For 10 crystals that contain caesium, the table gives the band gaps as calculated with GLLB-SC in GPAW 26.7.0. The crystal structures were relaxed beforehand with LDA, a different method from the one used for these values. One column is not a calculated result: the mean atomic mass, which is fixed by the formula.

| crystal | structure | mean atomic mass (u) | band gap (eV) |
|---|---|---|---|
| CsPbBr2F | P4/mmm | 103.78 | 3.02 |
| Cs2ZrF6 | P-3m1 | 52.34 | 11.28 |
| Cs2Pb2Br3Cl3 | Cm | 102.63 | 2.85 |
| Cs2HfF6 | P-3m1 | 62.03 | 12.09 |
| Cs2HgF4 | I4/mmm | 77.49 | 4.32 |
| Cs2ZnS2 | Ibam | 79.06 | 5.68 |
| CsPbI3 | cubic perovskite | 144.16 | 1.77 |
| CsTlF3 | Fm-3m | 78.86 | 2.86 |
| Cs2TeCl6 | Fm-3m | 67.35 | 3.79 |
| Cs2GeCl6 | Fm-3m | 61.24 | 3.96 |

On the whole, the mean atomic mass is lower where the band gap is larger. Against this tendency, Cs2ZnS2 has a larger band gap than Cs2TeCl6 (5.68 eV against 3.79 eV) and still a higher mean atomic mass (79.06 u against 67.35 u). Averaged over the 3 crystals that contain lead, the band gap is 2.55 eV, compared with 6.28 eV for the rest.